### Crystals of two elements: formation energy and density

The formation energy and density shown here were calculated for 8 crystals of two elements with VASP at the r2SCAN level.

```
crystal    structure  formation energy (eV/atom)  density (g/cm³)
Si2C        I4_1/amd                        0.17              2.9
GeO2              Cc                       -1.75              3.6
KZn2     cubic Laves                        0.16              4.0
CdCl2           Pbcn                       -1.32              4.1
TiSb       NiAs type                       -0.57              6.4
CoCu         WC type                        0.11              9.0
Zr3Pt       P6_3/mmc                       -0.45              9.6
IrAs       NiAs type                       -0.17             13.4
```

At 13.4 g/cm³, the density of IrAs is the highest in the table. At 2.9 g/cm³, that of Si2C is the lowest. Across these crystals, the density varies without a clear dependence on the formation energy.